Density, density of states near the Fermi level, volume per atom and minimum optical phonon frequency for crystals that contain tantalum

The table below lists the density, density of states near the Fermi level, volume per atom and minimum optical phonon frequency of 12 crystals that contain tantalum, calculated with r2SCAN in VASP 6.6.1.

| crystal | structure | density (g/cm³) | DOS within 0.2 eV of the Fermi level (states/eV per atom) | volume per atom (Å³) | min. optical phonon at Γ (cm⁻¹) |
|---|---|---|---|---|---|
| TaH2 | fluorite | 13.196 | 0.35 | 7.7 | 1044 |
| TiTaC2 | Pmmn | 9.819 | 0.28 | 10.7 | 120 |
| TaNi2 | I4/mmm | 12.773 | 0.39 | 12.9 | 175 |
| Ta2C | CdI2 type | 14.949 | 0.23 | 13.8 | 123 |
| TaSi | Cmmm | 11.141 | 0.39 | 15.6 | -97 |
| TaSiAs | P4/nmm | 9.757 | 0.24 | 16.1 | 93 |
| TaAl3 | Cmmm | 6.731 | 0.45 | 16.2 | 47 |
| TaAg | P4/nmm | 13.532 | 0.79 | 17.7 | 112 |
| TaHg3 | Cu3Au type | 16.287 | 0.33 | 20.0 | 65 |
| ZrTa2 | cubic Laves | 12.415 | 2.12 | 20.2 | -41 |
| TaSn2B | P3m1 | 8.506 | 0.18 | 20.9 | 77 |
| TaPbSe2 | P-6m2 | 9.245 | 0.41 | 24.5 | 21 |

Crystals with a larger volume per atom mostly have a lower minimum optical phonon frequency. One case against the tendency: TaSn2B, with a larger volume per atom than TaSi (20.9 Å³ against 15.6 Å³), has a minimum optical phonon frequency of 77 cm⁻¹, which is higher than the -97 cm⁻¹ of TaSi.

Negative entries in this table stand for imaginary frequencies. A structure with such a mode is not stable in the form shown.